We calculated the minimum direct gaps of 9 crystals that contain titanium with LDA, using Elk 10.4.9, and collect the results in the table below. All calculations were performed on structures that had previously been relaxed with PBE. Unlike the other columns, the mean atomic mass does not result from the calculations and is obtained from the formula alone.

```
crystal	structure	minimum direct gap (eV)	mean atomic mass (u)
TiPtSn	half-Heusler	1.43	120.6
ZrTiPb2O6	P4/mmm	1.63	64.9
PbTiO3	P4mm	2.80	60.6
PbTiO3	cubic perovskite	1.60	60.6
HfTiO4	Cmmm	2.09	48.4
BaTiO3	R3m	2.98	46.6
ZrTiO4	Cmmm	2.12	33.8
TiGeO4	Cmmm	1.07	30.7
TiC	zinc blende	0.37	29.9
```

The minimum direct gap ranges from 0.37 eV for TiC to 2.98 eV for BaTiO3. We find no evident connection between the minimum direct gap and the mean atomic mass for this set of crystals.